Table of band gap and mean nearest-neighbour distance, calculated with r2SCAN+rVV10 in the unnamed plane-wave code, covering 7 sheets that contain sulfur.

```
crystal,form,band gap (eV),mean nearest-neighbour distance (Å)
Bi2Sb2Te2SeS3,single layer,0.6,2.7712
Hf4PtSe2S8,single layer,1.2,2.5122
Ge2SnSe3S3,single layer,0.7,2.4929
TiSnS4,single layer,0.4,2.4717
WS2,"turned 180°, S over a hollow",1.6,2.4065
MoS2,single layer,1.8,2.4030
Ga3SeS2,single layer,2.7,2.3516
```

There is a general tendency here for a larger band gap to go with a smaller mean nearest-neighbour distance. Hf4PtSe2S8 goes against this: its band gap is larger than that of TiSnS4 (1.2 eV against 0.4 eV), yet its mean nearest-neighbour distance of 2.5122 Å is larger than the 2.4717 Å of TiSnS4.